We calculated the degree of spin polarisation near the Fermi level, density of states near the Fermi level and maximum atomic spin moment of 6 crystals of space group P4/nmm with LAK, using VASP. The table shows the results. The calculations used crystal structures that had been relaxed beforehand with PBEsol.

| crystal | degree of spin polarisation (%) | DOS within 0.2 eV of the Fermi level (states/eV per atom) | max. spin moment of an atom (μB) |
|---|---|---|---|
| CoPdGe | 73.40 | 0.4 | 1.2 |
| CaMnPb | 48.68 | 0.6 | 4.1 |
| CaMnSn | 39.48 | 0.6 | 4.0 |
| LaCrAsO | 10.27 | 0.2 | 2.7 |
| LiFeAs | 5.92 | 0.5 | 2.4 |
| CaMnZn | 3.88 | 0.5 | 3.8 |

The density of states near the Fermi level and the maximum atomic spin moment tend to rise together: a higher density of states near the Fermi level usually goes with a larger maximum atomic spin moment. The tendency does not hold for CoPdGe and LaCrAsO. Although the density of states near the Fermi level of CoPdGe is higher (0.4 states/eV per atom against 0.2 states/eV per atom), its maximum atomic spin moment is smaller (1.2 μB against 2.7 μB). Grouping the crystals shows that the 3 which contain calcium reach a mean density of states near the Fermi level of 0.6 states/eV per atom, against 0.4 states/eV per atom for the others.